# Electron affinity and band gap across a set of films that contain oxygen

Here we look at 11 films that contain oxygen. For each one, the electron affinity and band gap were computed with HSE06@PBE, using GPAW, and the results are collected in the table. The structures used here were relaxed beforehand with r2SCAN, another method.

```
crystal	crystal structure	film	electron affinity (eV)	band gap (eV)
SiO2(100)	rutile	4.2 Å	3.542	6.70
BaWO4(001)	I4_1/a	6.3 Å	1.488	6.45
ZrHfO4(001)	P-42_1m	6.4 Å	1.653	5.89
MgTaNbO6(100)	P-42_1m	4.7 Å	4.127	5.05
NaNO2(100)	Imm2	3.5 Å	2.243	4.82
HfO2(001)	P4_2/mnm	8.0 Å	1.661	4.78
Nb2O5(110)	C2/m	11.0 Å	3.565	4.28
PbHBrO(100)	Pnma	3.6 Å	3.038	3.59
HfSiO4(010)	Cmmm	13.1 Å	4.899	3.58
HfGeO4(100)	Cmmm	12.9 Å	6.203	2.92
Au2O3(010)	Fdd2	9.6 Å	6.244	1.24
```

In this table, band gap and electron affinity tend to pull against each other, with a larger band gap in most cases pairing with a smaller electron affinity. Not every pair follows this rule. SiO2(100) has a larger band gap than HfO2(001) (6.70 eV against 4.78 eV), yet its electron affinity is larger: 3.542 eV against 1.661 eV. Scanning the electron affinity column, you will find the largest value for Au2O3(010), at 6.244 eV, and the smallest for BaWO4(001), at 1.488 eV.